**Crystals of space group Pmm2 that contain selenium: calculated lattice parameter a and density**

I calculated the lattice parameter a and density of 9 crystals of space group Pmm2 that contain selenium with GFN1-xTB, using tblite, and collect the results in the table below. I obtained the mean atomic mass from the chemical formula alone, not from the calculations.

\begin{tabular}{lrrr}
\hline
crystal & mean atomic mass (u) & a (Å) & density (g/cm³) \\
\hline
ReW3Se8 & 114 & 3.286 & 10.1 \\
W3MoSe8 & 107 & 3.300 & 9.3 \\
TaWMo2Se8 & 99 & 3.306 & 8.6 \\
NbWMo2Se8 & 92 & 3.321 & 8.0 \\
NbMo3Se8 & 84 & 3.340 & 7.3 \\
WMo3Se8 & 92 & 3.355 & 7.7 \\
ZrW3Se8 & 106 & 3.392 & 8.8 \\
TiMo3Se8 & 81 & 3.403 & 6.7 \\
ZrHfTi2Se8 & 83 & 5.068 & 5.7 \\
\hline
\end{tabular}

In this set, the lattice parameter a is largest for ZrHfTi2Se8 and smallest for ReW3Se8, at 5.068 Å and 3.286 Å respectively. Crystals with a larger lattice parameter a tend to have a lower density, although the trend is not strict. The trend breaks down for ZrW3Se8 relative to NbWMo2Se8. Its lattice parameter a is larger, at 3.392 Å against 3.321 Å, but its density is higher, at 8.8 g/cm³ against 8.0 g/cm³. Averaged over the 6 crystals that contain tungsten, the lattice parameter a is 3.327 Å. For the other crystals the mean is 3.937 Å. With lattice parameters a of 3.286 Å and 3.321 Å, ReW3Se8 and NbWMo2Se8 are almost alike in this respect. Their densities, however, are distinctly different: 10.1 g/cm³ and 8.0 g/cm³.